We calculated the minimum direct gaps of 6 crystals that contain oxygen with PBE, using GPAW with local orbitals, and collected the results in the table below. All calculations start from structures relaxed with r2SCAN. The mean atomic mass column is derived from the formula alone and is not part of the computed results.

| crystal | minimum direct gap (eV) | mean atomic mass (u) |
|---|---|---|
| Zr2Si2SO7 (Cm) | 3.0 | 31.89 |
| NaNbO3 (R3m) | 3.2 | 32.78 |
| YInSi2O7 (C2) | 3.7 | 33.81 |
| YScSi2O7 (C2) | 4.8 | 27.46 |
| Si3GeO8 (P3) | 5.1 | 23.74 |
| BAsO4 (I-4) | 5.4 | 24.95 |

On the whole, the mean atomic mass goes down as the minimum direct gap goes up: where the minimum direct gap is larger, the mean atomic mass is mostly lower. One exception is YInSi2O7 compared with Zr2Si2SO7: YInSi2O7 has the larger minimum direct gap of the two (3.7 eV against 3.0 eV), yet its mean atomic mass is higher (33.81 u against 31.89 u). Of all the crystals listed, BAsO4 has the largest minimum direct gap at 5.4 eV, while Zr2Si2SO7 has the smallest at 3.0 eV.